### Calculated ionisation energy, band gap and electron affinity for films that contain germanium

Each row is one of 7 films that contain germanium. The columns give the ionisation energy, band gap and electron affinity. These are calculated values (PBEsol+D3(BJ), VASP). Before these calculations, the structures were relaxed with a different method, PBEsol.

| crystal | crystal structure | film | ionisation energy (eV) | band gap (eV) | electron affinity (eV) |
|---|---|---|---|---|---|
| Si2GeN4(001) | P2_1/m | 13.6 Å | 7.3 | 3.1 | 4.16 |
| GeS2(110) | I-42d | 11.8 Å | 6.6 | 2.0 | 4.58 |
| MgGeN2(100) | Pna2_1 | 13.7 Å | 4.9 | 1.4 | 3.45 |
| SiGe2Pb(11-20) | R3m | 4.2 Å | 4.7 | 0.3 | 4.42 |
| GeSn(11-20) | P3m1 | 6.5 Å, H-capped | 4.6 | 0.9 | 3.75 |
| Ge2Sn(10-11) | P-3m1 | 6.9 Å, H-capped | 4.5 | 0.3 | 4.21 |
| SiGe3Sn2(010) | Cm | 8.4 Å, H-capped | 4.5 | 0.9 | 3.56 |

Crystals with a higher ionisation energy tend to have a larger band gap as well. The trend is not strict. For SiGe2Pb(11-20) the ionisation energy is 4.7 eV, for SiGe3Sn2(010) it is 4.5 eV. So SiGe2Pb(11-20) has the higher ionisation energy. But the band gap of SiGe2Pb(11-20) (0.3 eV) is smaller than that of SiGe3Sn2(010) (0.9 eV). Split the table into two groups. The 3 crystals that contain tin have a mean ionisation energy of 4.5 eV. The rest have a mean of 5.9 eV.